## Crystals that contain nitrogen, Fermi velocity, mean nearest-neighbour distance and density of states near the Fermi level

This table lists the Fermi velocity, mean nearest-neighbour distance and density of states near the Fermi level of 6 crystals that contain nitrogen, which I calculated with PBE in VASP. Note on the mean atomic mass: it is derived from the formula, not from the calculations.

```
crystal,structure,mean atomic mass (u),mean Fermi velocity (×10⁵ m/s),mean nearest-neighbour distance (Å),DOS within 0.2 eV of the Fermi level (states/eV per atom)
ZrMoCN,P3m1,53.3,3.068,2.2343,0.7
TiWN2,P-6m2,64.9,2.357,2.1606,0.2
TiNbN2,R-3m,42.2,7.090,2.1476,0.4
AlGaSbN,R3m,58.1,5.213,2.1257,0.3
Cu2NF,P-4m2,40.0,3.391,1.9611,0.3
NbSiN2,P3m1,37.3,2.269,1.8407,0.7
```

As a rule, the mean atomic mass is higher where the mean nearest-neighbour distance is larger, though not in every case. ZrMoCN has a larger mean nearest-neighbour distance than TiWN2 (2.2343 Å against 2.1606 Å), yet its mean atomic mass is lower (53.3 u against 64.9 u). The mean nearest-neighbour distance hardly differs between TiWN2 and TiNbN2, at 2.1606 Å and 2.1476 Å, yet the mean atomic mass is 64.9 u for TiWN2 and 42.2 u for TiNbN2.